Calculated mean nearest-neighbour distance, elastic constant C12, elastic constant C13 and shear modulus of crystals of space group P3m1 that contain platinum

The following 18 crystals of space group P3m1 that contain platinum were calculated with PET-OMat-S in UPET, and the table gives their mean nearest-neighbour distance, elastic constant C12, elastic constant C13 and shear modulus.

| crystal | mean nearest-neighbour distance (Å) | C12 (GPa) | C13 (GPa) | shear modulus (GPa) |
|---|---|---|---|---|
| PtSnPb4C4 | 2.34 | 41 | 46.13 | 19.0 |
| CoNi2PtSi2 | 2.38 | 217 | 147.50 | 57.0 |
| Co2Pt2SiGe | 2.38 | 151 | 125.45 | 51.9 |
| Ni3Pt2Si3Ge2 | 2.40 | 107 | 102.98 | 13.0 |
| Al4Ni3Cu2Pt | 2.41 | 123 | 83.92 | 45.0 |
| NiPtGe | 2.43 | 155 | 116.32 | 36.0 |
| Fe3Ni2Pt | 2.46 | 143 | 89.02 | 43.4 |
| Fe2Co7Pt | 2.47 | 152 | 82.91 | 53.1 |
| Al3NiPt | 2.48 | 97 | 80.74 | 76.2 |
| CoNi4Cu2Pt | 2.49 | 147 | 116.84 | 73.1 |
| MnFeNi9Pt | 2.50 | 129 | 105.15 | 88.8 |
| Co2Ni2PdPt | 2.51 | 141 | 108.70 | 89.5 |
| Ni2CuPt | 2.51 | 149 | 119.62 | 72.4 |
| Pt2RuMo3Si3 | 2.51 | 173 | 148.93 | 32.7 |
| FeNiPt | 2.54 | 143 | 112.03 | 84.0 |
| AlPtIr | 2.55 | 152 | 122.54 | 92.6 |
| Al3CoPt4 | 2.55 | 131 | 138.12 | 52.1 |
| MnCoPt2 | 2.57 | 155 | 113.24 | 44.6 |

A higher elastic constant C13 mostly goes with a higher elastic constant C12 in this set. The tendency does not hold for Al3CoPt4 compared with Fe2Co7Pt. With a higher elastic constant C13 (138.12 GPa, against 82.91 GPa for Fe2Co7Pt), Al3CoPt4 has a lower elastic constant C12, 131 GPa against 152 GPa. The mean elastic constant C13 is 131.22 GPa over the 4 crystals that contain silicon and 102.52 GPa over all other entries.

These calculations do not establish whether all of these crystals can be made. Some exist only on paper.